Calculated density of states near the Fermi level and maximum atomic spin moment for films that contain nickel

The table lists density of states near the Fermi level and maximum atomic spin moment for 11 films that contain nickel. All values were calculated at the LDA level with VASP 6.6.1. Crystal structures were relaxed with PBEsol before these calculations.

| crystal | crystal structure | film | DOS within 0.2 eV of the Fermi level (states/eV per atom) | max. spin moment of an atom (μB) |
|---|---|---|---|---|
| AlNi3(311) | Cu3Au type | 6.4 Å | 1.18 | 0.3 |
| Fe2NiPt(110) | Pmmm | 4.2 Å | 1.27 | 2.8 |
| FeNi2Pt(110) | Pmmm | 6.3 Å | 1.15 | 2.9 |
| Ni2Pt(001) | – | 12 Å, Ni at the surface | 1.78 | 0.7 |
| Ni2Rh3(001) | – | 9 Å, Ni at the surface | 1.72 | 0.6 |
| AlCoNiRu(110) | F-43m | 8.1 Å | 1.42 | 1.2 |
| MnGaNi2(100) | I4/mmm | 5.6 Å | 0.72 | 3.7 |
| NiCu(110) | P4/mmm | 3.5 Å | 1.85 | 0.4 |
| FeNi3Si4(001) | – | 9 Å, Fe at the surface | 0.54 | 0.4 |
| Ni3Cu2O5(001) | – | 10 Å, Cu at the surface | 0.74 | 0.3 |
| CoNi(110) | P4/mmm | 8.6 Å | 1.40 | 1.8 |

In this table, maximum atomic spin moment does not follow density of states near the Fermi level in any clear way.